This table holds 13 films that contain tellurium. Its columns give the electron affinity, surface energy and minimum direct gap. All values came from PBE calculations in the unnamed plane-wave code.

| crystal | crystal structure | film | electron affinity (eV) | surface energy (J/m²) | minimum direct gap (eV) |
|---|---|---|---|---|---|
| Ga2TeS2(100) | I4_1md | 7.2 Å | 3.3 | 0.35 | 2.05 |
| AlAgTe2(11-20) | R-3m | 4.1 Å | 3.4 | 0.00 | 2.25 |
| SnPbTeS(11-20) | R3m | 4.4 Å | 3.4 | 0.13 | 1.42 |
| Mg6Te2SeS3(10-10) | P31m | 19.2 Å | 3.5 | 0.28 | 2.36 |
| MgCdTe2(11-20) | R3m | 7.0 Å | 3.6 | 0.28 | 1.85 |
| Zn2Cd2Te3Se(11-20) | R3m | 8.9 Å | 3.9 | 0.21 | 1.42 |
| B2Te5(100) | I4/m | 8.0 Å | 4.0 | 0.15 | 0.90 |
| Mg2Cd2TeSe3(11-20) | P3m1 | 11.0 Å | 4.0 | 0.26 | 1.72 |
| CdTe(10-10) | wurtzite | 12.1 Å | 4.1 | 0.18 | 1.20 |
| Cd2HgTe2Se(010) | Imm2 | 6.9 Å | 4.2 | 0.19 | 1.05 |
| Pt3Te4Se2(010) | Cm | 4.0 Å | 4.3 | 0.34 | 0.77 |
| Hg5Te2S3(11-20) | R3m | 8.8 Å | 4.4 | 0.04 | 0.93 |
| Hg5Te3Se2(11-20) | R3m | 6.9 Å | 4.4 | 0.12 | 0.67 |

The minimum direct gap was largest for Mg6Te2SeS3(10-10) (2.36 eV) and smallest for Hg5Te3Se2(11-20) (0.67 eV). We saw a tendency in the table. Where the electron affinity was larger, the minimum direct gap was mostly smaller. The tendency failed for MgCdTe2(11-20) and SnPbTeS(11-20). MgCdTe2(11-20) had a larger electron affinity (3.6 eV against 3.4 eV). But its minimum direct gap of 1.85 eV was larger than the 1.42 eV of SnPbTeS(11-20). The same happened with Mg6Te2SeS3(10-10) and Ga2TeS2(100). Mg6Te2SeS3(10-10) had a larger electron affinity (3.5 eV for Mg6Te2SeS3(10-10), 3.3 eV for Ga2TeS2(100)). But its minimum direct gap was larger, at 2.36 eV compared with 2.05 eV.